Formation energy, density of states near the Fermi level and mean nearest-neighbour distance across crystals of two elements

Table entries give the formation energy, density of states near the Fermi level and mean nearest-neighbour distance for 9 crystals of two elements. These values come from r2SCAN+rVV10 calculations carried out in the unnamed code.

| crystal | formation energy (eV/atom) | DOS within 0.2 eV of the Fermi level (states/eV per atom) | mean nearest-neighbour distance (Å) |
|---|---|---|---|
| CrB4 (Immm) | -0.274 | 0.1 | 1.80 |
| Nb4Te3 (R-3m) | 0.060 | 0.9 | 2.79 |
| TaC (P6_3/mmc) | -0.571 | 0.4 | 2.13 |
| NiSe2 (CdI2 type) | -0.340 | 0.4 | 2.38 |
| Ru8W (I4/mmm) | 0.102 | 1.1 | 2.66 |
| CrNi4 (I4/m) | 0.087 | 1.2 | 2.43 |
| ThCu2 (P6/mmm) | -0.176 | 0.6 | 2.69 |
| Th2Pd (I4/mcm) | -0.519 | 1.0 | 3.06 |
| Nb8In (I4/mmm) | -0.018 | 1.0 | 2.83 |

The formation energy ranges from -0.571 eV/atom for TaC to 0.102 eV/atom for Ru8W. In general, the density of states near the Fermi level rises with the formation energy, though not in every case. The tendency does not hold for ThCu2 and Th2Pd. Of the two, ThCu2 has the higher formation energy, at -0.176 eV/atom compared with -0.519 eV/atom. Its density of states near the Fermi level, however, is lower: 0.6 states/eV per atom compared with 1.0 states/eV per atom.